For 12 crystals of two elements, the mean nearest-neighbour distance and minimum direct gap were obtained from r2SCAN+D3(BJ) calculations in the unnamed code and are collected in the following table. Unlike the other columns, the mean atomic mass is determined by the composition alone and was not calculated.

```
crystal             mean atomic mass (u)  mean nearest-neighbour distance (Å)  minimum direct gap (eV)
InAs (zinc blende)                 94.87                                2.632                      0.2
BiSe2 (C2/m)                      122.31                                2.605                      1.0
Nb2S5 (Pmmn)                       49.44                                2.256                      1.1
HgSe (P3_221)                     139.78                                2.518                      1.2
Bi2Se3 (Pnma)                     130.97                                2.776                      1.3
CI4 (C2/c)                        103.92                                2.177                      1.3
PS2 (C2/m)                         31.70                                2.091                      1.7
CuF2 (Pbca)                        33.85                                1.900                      1.8
In2O3 (R-3c)                       55.53                                2.124                      1.9
V2O5 (Pmmn)                        25.98                                1.685                      2.4
AlN (P6_3/mmc)                     20.49                                1.896                      4.1
ZrO2 (P4_2/nmc)                    41.07                                2.073                      4.7
```

Of all entries, Bi2Se3 shows the largest mean nearest-neighbour distance (2.776 Å) and V2O5 the smallest (1.685 Å). A higher mean atomic mass is generally accompanied by a larger mean nearest-neighbour distance, although the trend is not strict. An exception is found for HgSe and InAs. The mean atomic mass of HgSe is higher (139.78 u against 94.87 u), yet its mean nearest-neighbour distance is smaller (2.518 Å against 2.632 Å).